This section reports calculated isotopically pure lattice thermal conductivity at 300 K, entropy at 298 K and Poisson's ratio for 12 crystals of space group P-43m. All values come from PBEsol calculations carried out in VASP 6.6.1.

```
crystal,"lattice thermal conductivity at 300 K, single isotopes (W/(m K))",entropy at 298 K (J/(K·mol of atoms)),Poisson's ratio
ZnHg3S4,1,40.00,0.3649
Zn4TeS3,16,32.61,0.3056
Al3InSb4,17,36.01,0.2796
MgZn3S4,22,28.63,0.3293
Al3InAs4,24,30.47,0.2775
Al3InP4,30,23.93,0.2824
Mg3ZnO4,40,16.83,0.3445
Be4Te3S,43,23.81,0.2243
AlGa3P4,57,25.00,0.2509
Si4GeC3,81,13.83,0.2311
AlB3As4,103,19.56,0.2062
B4As3N,109,13.39,0.1612
```

As a rule, though not without exceptions, the crystals with a higher Poisson's ratio are those with a lower isotopically pure lattice thermal conductivity at 300 K. An exception is Mg3ZnO4 compared with Al3InSb4: although the Poisson's ratio of Mg3ZnO4 is higher (0.3445 against 0.2796), its isotopically pure lattice thermal conductivity at 300 K is higher (40 W/(m K) against 17 W/(m K)). Moving down the group within the series Al3InP4 0.2824, Al3InAs4 0.2775, Al3InSb4 0.2796, the Poisson's ratio goes up at some steps and down at others.